The table below gives the calculated longitudinal speed of sound and maximum zone-centre phonon frequency without LO shift of 13 crystals that contain hafnium, obtained with r2SCAN in VASP.

```
crystal                longitudinal speed of sound (km/s)  max. phonon at Γ, no LO shift (cm⁻¹)
HfNF (half-Heusler)                                 5.894                                 558.2
HfS2 (Fd-3m)                                        4.004                                 338.1
HfS2 (Pca2_1)                                       5.012                                 387.5
HfTiN2 (P4/mmm)                                     7.333                                 564.8
HfSe (WC type)                                      4.756                                 216.2
HfO2 (fluorite)                                     6.374                                 600.8
YZrHf2 (Pmm2)                                       4.077                                 174.4
HfB2 (P6/mmm)                                       7.305                                 816.0
Ba2HfTiO6 (Fm-3m)                                   6.696                                 790.6
HfO2 (Pca2_1)                                       6.087                                 752.7
HfNiSn (half-Heusler)                               4.906                                 227.9
HfGeO4 (P-42_1m)                                    7.061                                 835.7
HfRu (CsCl type)                                    5.103                                 170.3
```

Of these crystals, HfTiN2 has the highest longitudinal speed of sound, at 7.333 km/s, whilst HfS2 (Fd-3m) has the lowest longitudinal speed of sound, at 4.004 km/s. Crystals with a higher maximum zone-centre phonon frequency without LO shift tend to have a higher longitudinal speed of sound as well. Compare HfS2 (Fd-3m) and HfRu: 338.1 cm⁻¹ against 170.3 cm⁻¹ for the maximum zone-centre phonon frequency without LO shift, but 4.004 km/s against 5.103 km/s for the longitudinal speed of sound, so the longitudinal speed of sound of HfS2 (Fd-3m) is lower despite its higher maximum zone-centre phonon frequency without LO shift. Splitting the table, the 4 crystals that contain oxygen give a mean longitudinal speed of sound of 6.554 km/s, the remainder 5.377 km/s. For HfNF and HfTiN2 the maximum zone-centre phonon frequency without LO shift is almost equal (558.2 cm⁻¹, 564.8 cm⁻¹), whereas the longitudinal speed of sound is 5.894 km/s for one and 7.333 km/s for the other.